The table lists volume per atom, effective hole mass and band gap for 16 crystals of space group I4/mmm that contain oxygen, all calculated with r2SCAN in VASP 6.6.1.

```json
[
  {"crystal": "Ca4Bi2O", "volume per atom (Å³)": 26.6, "hole mass (mₑ)": 0.23, "band gap (eV)": 1.2},
  {"crystal": "Sr4Sb2O", "volume per atom (Å³)": 30.8, "hole mass (mₑ)": 0.32, "band gap (eV)": 1.3},
  {"crystal": "Sr2Ca2As2O", "volume per atom (Å³)": 25.8, "hole mass (mₑ)": 0.48, "band gap (eV)": 1.6},
  {"crystal": "In2Sn3O6", "volume per atom (Å³)": 15.6, "hole mass (mₑ)": 0.66, "band gap (eV)": 0.4},
  {"crystal": "Mg6ZnO7", "volume per atom (Å³)": 9.3, "hole mass (mₑ)": 0.84, "band gap (eV)": 3.6},
  {"crystal": "Mg4ZnO5", "volume per atom (Å³)": 9.3, "hole mass (mₑ)": 0.84, "band gap (eV)": 3.5},
  {"crystal": "Sr2PbO4", "volume per atom (Å³)": 16.3, "hole mass (mₑ)": 0.91, "band gap (eV)": 1.8},
  {"crystal": "Sr3Ga2O6", "volume per atom (Å³)": 13.7, "hole mass (mₑ)": 1.12, "band gap (eV)": 1.7},
  {"crystal": "Ba3Ga2O6", "volume per atom (Å³)": 15.5, "hole mass (mₑ)": 1.20, "band gap (eV)": 1.3},
  {"crystal": "In2Pb3O6", "volume per atom (Å³)": 16.1, "hole mass (mₑ)": 1.38, "band gap (eV)": 1.6},
  {"crystal": "Sr2SnO4", "volume per atom (Å³)": 14.9, "hole mass (mₑ)": 1.39, "band gap (eV)": 3.5},
  {"crystal": "Ca2HfO4", "volume per atom (Å³)": 14.1, "hole mass (mₑ)": 1.40, "band gap (eV)": 4.1},
  {"crystal": "BaLi2Ta2O7", "volume per atom (Å³)": 12.0, "hole mass (mₑ)": 1.45, "band gap (eV)": 2.7},
  {"crystal": "CaLi2Ta2O7", "volume per atom (Å³)": 11.7, "hole mass (mₑ)": 1.61, "band gap (eV)": 2.6},
  {"crystal": "SrO2", "volume per atom (Å³)": 14.0, "hole mass (mₑ)": 2.43, "band gap (eV)": 3.5},
  {"crystal": "NaAgO", "volume per atom (Å³)": 17.0, "hole mass (mₑ)": 3.01, "band gap (eV)": 1.6}
]
```

The band gap is largest for Ca2HfO4 (4.1 eV) and smallest for In2Sn3O6 (0.4 eV). In most cases, the volume per atom is smaller where the band gap is larger. Against the trend, the volume per atom of Sr2Ca2As2O (25.8 Å³) is larger than that of In2Sn3O6 (15.6 Å³), even though the band gap of Sr2Ca2As2O is larger, 1.6 eV against 0.4 eV.